Calculated band gaps of crystals that contain platinum

We calculated the band gaps of 8 crystals that contain platinum with LDA in ABINIT 10.8.3. The results are collected in the table below. The structures used here are not relaxed with the same method. They were relaxed earlier with PBE+D3(BJ). Only the mean atomic mass does not come from the calculations. It is computed from the formula.

| crystal | structure | band gap (eV) | mean atomic mass (u) |
|---|---|---|---|
| PtSe2 | CdI2 type | 0.000 | 118 |
| PtSnS4 | P2/m | 0.595 | 74 |
| PtS2 | CdI2 type | 0.000 | 86 |
| PtTe2 | CdI2 type | 0.000 | 150 |
| ZrPtS4 | P2/m | 0.476 | 69 |
| PtSnS4 | P-3m1 | 0.422 | 74 |
| Ta2Pt2Se7S | Pm | 0.000 | 111 |
| PtO2 | P6_3mc | 1.202 | 76 |

The mean atomic mass and the band gap tend to move in opposite directions: a higher mean atomic mass usually goes with a smaller band gap. Compare PtO2 and ZrPtS4. PtO2 has the higher mean atomic mass, 76 u against 69 u. Its band gap, however, is larger: 1.202 eV against 0.476 eV.